### Calculated formation energy and band gap on the k-point mesh for crystals that contain cobalt

For 12 crystals that contain cobalt, the table gives the formation energy and band gap on the k-point mesh as calculated in VASP at the PBE+U level. Gaps under 0.1 eV are given as zero.

| crystal | structure | formation energy (eV/atom) | gap on the k-point mesh (eV) |
|---|---|---|---|
| LaMn6CoO12 | C2/m | -2.162 | 0.00 |
| ZnCoAgF6 | P-31c | -2.065 | 0.00 |
| KCoPdF5 | Imma | -2.262 | 0.36 |
| NaCo2BiO6 | P4mm | -1.294 | 0.52 |
| CoBiO3 | Pnma | -1.422 | 1.01 |
| LiGa3Co2O8 | Pmna | -1.945 | 1.46 |
| KCo2F7 | Cmmm | -2.356 | 1.95 |
| Na3Li3CoO4 | P6_3mc | -1.614 | 2.17 |
| KNaCoF4 | P4/mmm | -2.674 | 2.40 |
| KGaCoF6 | Imma | -2.808 | 3.12 |
| Ba2Mg2CoF10 | C2/m | -3.697 | 3.63 |
| Sr2Zn2CoF10 | C2/m | -3.161 | 3.64 |

Crystals with a higher formation energy mostly have a smaller band gap on the k-point mesh. The tendency does not hold for Na3Li3CoO4 and KCoPdF5. Although Na3Li3CoO4 has a higher formation energy (-1.614 eV/atom against -2.262 eV/atom), its band gap on the k-point mesh of 2.17 eV is larger than the 0.36 eV of KCoPdF5.